### The effective electron mass and band gap of selected crystals of three elements, as calculated

For 9 crystals of three elements, we report the effective electron mass and band gap as obtained from calculations with GLLB-SC, run in GPAW. The geometries come from an earlier relaxation with PBEsol and were kept as they were for the present calculations. The mean atomic mass is included for reference and comes from the formula, not from the calculations.

| crystal | electron mass (mₑ) | band gap (eV) | mean atomic mass (u) |
|---|---|---|---|
| AlB3N4 (Cm) | 0.51 | 7.24 | 14 |
| Li8GeO6 (R-3) | 0.72 | 7.22 | 15 |
| Si2P2S (Cmc2_1) | 0.36 | 2.27 | 30 |
| ZrSiO4 (F-43m) | 0.71 | 9.11 | 31 |
| HfSi2O6 (C222) | 0.61 | 9.22 | 37 |
| Ge2SnN4 (R3m) | 0.16 | 1.95 | 46 |
| Rb2HgO2 (I4/mmm) | 0.99 | 4.68 | 81 |
| Cd3Te2S (Imm2) | 0.11 | 1.32 | 104 |
| Pb2SeS (P3m1) | 0.35 | 2.12 | 131 |

The band gaps and effective electron masses in the table broadly rise together, so that a crystal with a larger band gap usually also has a larger effective electron mass. One departure from this trend is HfSi2O6: its band gap of 9.22 eV is larger than that of Rb2HgO2 (4.68 eV), yet its effective electron mass, 0.61 mₑ, is smaller than the 0.99 mₑ of Rb2HgO2. The mean effective electron mass is 0.76 mₑ among the 4 crystals that contain oxygen and 0.30 mₑ among the rest. Of all entries, Rb2HgO2 has the largest effective electron mass, at 0.99 mₑ, while Cd3Te2S has the smallest effective electron mass, at 0.11 mₑ.